Comparison of films with (0001) faces by calculated minimum direct gap, surface energy, electron affinity and mean nearest-neighbour distance

Calculations with PBEsol in the unnamed plane-wave code were carried out for 12 films with (0001) faces. The resulting minimum direct gap, surface energy, electron affinity and mean nearest-neighbour distance are summarized in the table.

```
crystal         crystal structure    film  minimum direct gap (eV)  surface energy (J/m²)  electron affinity (eV)  mean nearest-neighbour distance (Å)
Si3As3N(0001)              P6_3/m   7.7 Å                     0.62                   0.42                     4.2                               2.0365
BaMo3Te3(0001)             P6_3/m   4.6 Å                     0.79                   0.77                     3.9                               2.7177
Te(0001)                   P3_221   6.0 Å                     0.97                   0.23                     4.9                               3.0305
SnO2(0001)                 P3_221  12.5 Å                     1.55                   0.35                     5.8                               1.9590
Mg3P2(0001)                 P-3m1  13.0 Å                     1.89                   0.74                     2.2                               2.5600
Si3N4(0001)                P6_3/m   5.8 Å                     2.33                   2.79                     3.9                               1.6630
SiO2(0001)                 P3_221  10.9 Å                     3.81                   2.38                     4.6                               1.5967
Sc2O3(0001)                 P-3m1  16.6 Å                     4.02                   0.61                     3.2                               2.0976
La2O3(0001)                 P-3m1  12.1 Å                     4.03                   0.77                     1.5                               2.4112
LiNbO3(0001)                  R-3   9.5 Å                     4.05                   0.28                     2.7                               1.9145
Y2O3(0001)                  P-3m1   5.8 Å                     4.14                   0.87                     2.5                               2.2649
LaOF(0001)                   R-3m   6.7 Å                     4.62                   0.88                     1.4                               2.4103
```

Crystals with a larger electron affinity tend to have a smaller minimum direct gap. Counter to the trend, SnO2(0001) shows a minimum direct gap of 1.55 eV, which is larger than the 0.62 eV found for Si3As3N(0001), even though SnO2(0001) has the larger electron affinity (5.8 eV against 4.2 eV). Values of the minimum direct gap range from 0.62 eV for Si3As3N(0001) to 4.62 eV for LaOF(0001). For the remaining crystals the mean minimum direct gap is 1.32 eV, whereas for the 7 crystals that contain oxygen it is 3.75 eV.